For this exercise I calculated the maximum zone-centre phonon frequency without LO shift, minimum optical phonon frequency and volume per atom of 16 crystals of space group P2/m with MACE-MPA-0, running MACE, and collected the results in the table below. The formula alone fixes the mean atomic mass, so this column does not depend on the calculations.

```
crystal,"max. phonon at Γ, no LO shift (cm⁻¹)",mean atomic mass (u),min. optical phonon at Γ (cm⁻¹),volume per atom (Å³)
Cd4SiGeO8,682,48.5,79.0,11.670
TiV2WO8,677,38.5,-166.2,11.124
Sc5InN6,626,35.3,121.5,11.693
TiMo3N4,606,49.0,51.0,9.958
NaLiCo2O4,532,26.5,140.9,9.222
Hf2TiWN4,530,80.6,-65.7,10.764
HfTa2NbN4,504,86.2,-130.3,11.139
InAg7O4,496,77.8,17.6,18.954
Zn2AuSbO4,451,64.2,-246.5,14.614
Al3In3Ni4,338,66.0,57.6,16.000
CoNi2Cu,278,60.0,109.3,11.185
Fe2NiPt,248,91.4,77.3,12.883
NaLiV2Se4,225,56.0,-83.1,20.433
TaWMo2,225,139.2,136.8,16.372
Sn4Pb2Se3S3,203,101.9,-81.6,27.292
InCuAu2Sn4,166,130.9,-28.1,24.382
```

As a rule, where the volume per atom is larger, the maximum zone-centre phonon frequency without LO shift is lower. Not every pair fits. The maximum zone-centre phonon frequency without LO shift of Cd4SiGeO8 is higher than that of NaLiCo2O4 (682 cm⁻¹ against 532 cm⁻¹), although the volume per atom of Cd4SiGeO8 is larger (11.670 Å³ against 9.222 Å³).

I also find an exception in InAg7O4 and Fe2NiPt. With a larger volume per atom than Fe2NiPt (18.954 Å³ versus 12.883 Å³), InAg7O4 still has a higher maximum zone-centre phonon frequency without LO shift, 496 cm⁻¹ versus 248 cm⁻¹. Compare TiV2WO8 and CoNi2Cu: almost equal in volume per atom, at 11.124 Å³ and 11.185 Å³, yet far apart in maximum zone-centre phonon frequency without LO shift, at 677 cm⁻¹ and 278 cm⁻¹. Averaged over the 4 crystals that contain nitrogen, the volume per atom is 10.889 Å³, against 16.178 Å³ for the rest.

A word on reading the phonon frequencies below: any negative value is really an imaginary frequency shown with a minus sign. Such a frequency means that the structure is not stable in this form.